### Survey of ionisation energy and mean nearest-neighbour distance across films that contain tellurium

The table below gives the ionisation energy and mean nearest-neighbour distance of 8 films that contain tellurium, calculated with PBE in Quantum ESPRESSO 7.5.

| crystal | crystal structure | film | ionisation energy (eV) | mean nearest-neighbour distance (Å) |
|---|---|---|---|---|
| MgTe(10-10) | wurtzite | 8.0 Å | 5.8 | 2.740 |
| Cd5Te2Se2S(11-20) | R3m | 6.7 Å | 5.5 | 2.640 |
| Zn4CdTe5(100) | I-4m2 | 4.4 Å | 5.3 | 2.621 |
| K2SnTe3(001) | Cmce | 13.3 Å | 5.2 | 3.039 |
| Hg3Te2Se(110) | – | 14 Å, Se at the surface | 5.1 | 2.766 |
| ZnHg2Te3(010) | Imm2 | 13.8 Å | 5.0 | 2.736 |
| PbTe(001) | rock salt | 9.8 Å | 4.6 | 3.188 |
| SrTe(110) | rock salt | 7.1 Å | 3.8 | 3.303 |

Taken as a whole, the table suggests that a lower ionisation energy usually accompanies a larger mean nearest-neighbour distance. An exception is MgTe(10-10) compared with Zn4CdTe5(100): although the mean nearest-neighbour distance of MgTe(10-10) is larger (2.740 Å against 2.621 Å), its ionisation energy is higher (5.8 eV against 5.3 eV). The largest mean nearest-neighbour distance in the table belongs to SrTe(110) (3.303 Å). The smallest mean nearest-neighbour distance belongs to Zn4CdTe5(100) (2.621 Å).